Computed density of states near the Fermi level and formation energy of crystals of space group P-6

For 7 crystals of space group P-6, the density of states near the Fermi level and formation energy were computed at the PBEsol level with GPAW. The values are given in the table. The mean atomic mass in the table was obtained directly from the formula and not from the calculations.

| crystal | DOS within 0.2 eV of the Fermi level (states/eV per atom) | formation energy (eV/atom) | mean atomic mass (u) |
|---|---|---|---|
| Sc6SiSnB | 1.520 | −0.50 | 47.5 |
| Ta2VC3 | 0.489 | −0.04 | 74.8 |
| Ta2VP3 | 0.486 | −0.35 | 84.3 |
| LiMgPt4 | 0.469 | −0.49 | 135.3 |
| NaMgPt4 | 0.495 | −0.28 | 137.9 |
| Pt6SiGe2 | 0.200 | −0.47 | 149.3 |
| MgCdPt4 | 0.464 | −0.40 | 152.8 |

Crystals with a higher mean atomic mass mostly showed a lower density of states near the Fermi level. The tendency did not hold for NaMgPt4 compared with Ta2VP3: with a higher mean atomic mass (137.9 u against 84.3 u), NaMgPt4 had a higher density of states near the Fermi level, 0.495 states/eV per atom against 0.486 states/eV per atom.